Table of net spin moments per atom for crystals that contain selenium

For 6 crystals that contain selenium, the net spin moments per atom given below were calculated with RPBE using SIESTA. Before these calculations, the structures had been relaxed using PBEsol. The column for mean atomic mass reflects only the formula of each crystal, not any calculated property.

```
crystal	net moment per atom (μB)	mean atomic mass (u)
Sr2NiMoSe6 (Fm-3m)	0.15	80
Mn5Se8 (C2/m)	0.19	70
MnSe (NiAs type)	0.00	67
MnCr3Se4 (P2/m)	0.09	66
VSe (Cmcm)	0.00	65
Mn2SeO (P-4m2)	0.00	51
```

A larger net spin moment per atom tends to go with a higher mean atomic mass, although not in every case. Take Mn5Se8 and Sr2NiMoSe6. The net spin moment per atom of Mn5Se8 is larger, 0.19 μB against 0.15 μB, but its mean atomic mass, 70 u, is lower than that of Sr2NiMoSe6, 80 u.